Crystals of space group P6/mmm: elastic constant C33, minimum optical phonon frequency and bulk modulus

The following table covers 8 crystals of space group P6/mmm and gives their elastic constant C33, minimum optical phonon frequency and bulk modulus as calculated with PET-OMat-S in UPET 0.3.1. We take the mean atomic mass from the formula. It is not a calculation result.

```
crystal   C33 (GPa)  min. optical phonon at Γ (cm⁻¹)  mean atomic mass (u)  bulk modulus (GPa)
RbLi4La        13.5                               40                    42                8.86
CaHfPd10      242.8                              −63                   107              134.27
BaZrNi10      253.2                               77                    68              138.55
SrZrNi10      279.0                               82                    64              146.14
PrMn3C2       292.0                              129                    55              197.46
MgCo6Sn6      294.5                              −28                    84              122.50
CaZrNi10      299.0                               81                    60              154.10
VB2           478.9                              457                    24              275.06
```

The bulk modulus and the elastic constant C33 mostly increase together across the table. Compare BaZrNi10 and MgCo6Sn6. The bulk modulus of BaZrNi10 is higher, 138.55 GPa against 122.50 GPa, yet its elastic constant C33 of 253.2 GPa is lower than the 294.5 GPa of MgCo6Sn6. At 478.9 GPa, the elastic constant C33 of VB2 is the highest in the set. RbLi4La has the lowest, 13.5 GPa. The table lists imaginary phonon frequencies as negative values. Any such value shows that the structure is unstable in the form given here.